Maximum gap near the Fermi level, change in volume per atom and distance to the site's neighbours for a set of point defects in crystals that contain nitrogen

Listed here are 10 point defects in crystals that contain nitrogen with their maximum gap near the Fermi level, change in volume per atom and distance to the site's neighbours, each obtained from a PBEsol calculation in VASP.

| crystal | crystal structure | defect | max. gap near the Fermi level (eV) | change in volume (%) | mean distance to neighbours (Å) |
|---|---|---|---|---|---|
| Al5InN6 | P3m1 | O-doped, cell of 48 atoms | 0.97 | 0.52 | 1.981 |
| AlGa2N3 | Immm | 6.67% C | 0.87 | 0.91 | 2.088 |
| Si3N4 | P31c | Ce-doped, cell of 28 atoms | 1.50 | 4.90 | 2.162 |
| AlN | wurtzite | Ge-doped, cell of 36 atoms | 3.27 | 1.59 | 2.004 |
| Al4GaN5 | R3m | Ge-doped, cell of 40 atoms | 3.14 | -0.06 | 1.884 |
| Mg2SiSnN4 | I-4 | 10% In, +3% biaxial strain in the (001) plane | 1.69 | 1.86 | 2.239 |
| MgGeN2 | P3m1 | 25% Ga, +1.6% biaxial strain in the (0001) plane | 0.53 | 0.58 | 1.857 |
| ScIn3N4 | Pm | 25% C | 0.34 | 2.07 | 2.196 |
| GaN | zinc blende | In-doped, cell of 32 atoms | 1.52 | 1.99 | 2.113 |
| AlGaB2N4 | Cm | In-doped, cell of 32 atoms | 3.24 | 2.58 | 2.014 |

- With some exceptions, the crystals whose distance to the site's neighbours is larger also show a larger change in volume per atom.
- For Mg2SiSnN4 with 10% In and In-doped AlGaB2N4, things go the other way: Mg2SiSnN4 with 10% In leads in distance to the site's neighbours with 2.239 Å against 2.014 Å, but its change in volume per atom is smaller, at 1.86 % compared with 2.58 %.
- Among these crystals, Ce-doped Si3N4 has the largest change in volume per atom (4.90 %) and Ge-doped Al4GaN5 the smallest (-0.06 %).